# Maximum gap near the Fermi level and maximum atomic spin moment calculated for point defects in crystals that contain oxygen

Here we turn to 8 point defects in crystals that contain oxygen, whose maximum gap near the Fermi level and maximum atomic spin moment were calculated with PBE+D4. All calculations were made in CP2K, and the table below sets out the results. The structures used here are not relaxed with the present method but had been relaxed earlier with PBE.

```
crystal    crystal structure                                                                       defect  max. gap near the Fermi level (eV)  max. spin moment of an atom (μB)
AlCuO2              P6_3/mmc                                             F interstitial, cell of 33 atoms                               0.506                               0.2
LaCuO2                  R-3m  Cu interstitial, −1.5% biaxial strain in the (0001) plane, cell of 29 atoms                               1.408                               0.3
NaInO2                  R-3m       Na vacancy, +2.4% biaxial strain in the (0001) plane, cell of 27 atoms                               1.668                               0.1
LaHO                  P4/nmm                                                                      6.25% N                               1.729                               0.7
Al2GaInO6                 R3                                   Al vacancy (site 2 of 2), cell of 39 atoms                               2.606                               0.4
Mg2SiO4               spinel                                                   Ag-doped, cell of 56 atoms                               3.223                               0.3
SiO2                I4_1/amd                                                                      12.5% N                               3.616                               0.9
RbLaO2                  R-3m                                                 Rb vacancy, cell of 27 atoms                               3.638                               0.1
```

The maximum gap near the Fermi level spans a range from 0.506 eV for the F interstitial in AlCuO2 up to 3.638 eV for the Rb vacancy in RbLaO2. Between the maximum atomic spin moment and the maximum gap near the Fermi level no clear relation can be seen in this table.